Please find below the formation energy, density and volume per atom of 7 crystals that contain phosphorus, which I calculated with PBEsol in VASP.

```
crystal	structure	formation energy (eV/atom)	density (g/cm³)	volume per atom (Å³)
GaIn4Sb3P2	Cm	-0.1133	5.39	29.4
Ga3BP3N	Amm2	-0.3183	4.37	15.5
Cd4P2Se	P-6m2	-0.0800	5.18	27.0
Ga7Sb2As4P	R3m	-0.2314	5.26	23.9
Al2Ga3Sb2P3	R3m	-0.2401	4.23	23.5
Mg3As2P4	P-43m	-0.0901	2.88	22.2
Sc2Ru2AsP	P-6	-1.0872	7.22	15.3
```

There is a general tendency for the formation energy to be higher where the volume per atom is larger. For Ga7Sb2As4P and Mg3As2P4 the tendency is reversed. The volume per atom is 23.9 Å³ for Ga7Sb2As4P and 22.2 Å³ for Mg3As2P4, while the formation energy is −0.2314 eV/atom and −0.0901 eV/atom, so that the formation energy of Ga7Sb2As4P is lower despite its larger volume per atom.

Although the volume per atom of Ga3BP3N and that of Sc2Ru2AsP are almost equal, at 15.5 Å³ and 15.3 Å³, their formation energy differs clearly: −0.3183 eV/atom against −1.0872 eV/atom. The volume per atom ranges from 15.3 Å³ for Sc2Ru2AsP to 29.4 Å³ for GaIn4Sb3P2.